Calculated lattice parameter c and volume per atom are given for 6 crystals of space group C2/c that contain nitrogen. The calculations were done with PET-OMat-S in UPET.

```
crystal   c (Å)  volume per atom (Å³)
Mg3Al2N4  5.481                  11.1
Ca3Al2N4  5.539                  13.6
Mg3Ga2N4  5.644                  11.7
YSc2N3    5.693                  12.6
Mg3In2N4  5.977                  13.9
BaN2      7.253                  19.4
```

On the whole, the volume per atom is larger in crystals whose lattice parameter c is larger. The trend is not without exceptions. Against this tendency, the volume per atom of Mg3Ga2N4 (11.7 Å³) is smaller than that of Ca3Al2N4 (13.6 Å³), although Mg3Ga2N4 has a larger lattice parameter c (5.644 Å against 5.539 Å). At the top of the range in lattice parameter c stands BaN2, with 7.253 Å. At the bottom stands Mg3Al2N4, with 5.481 Å.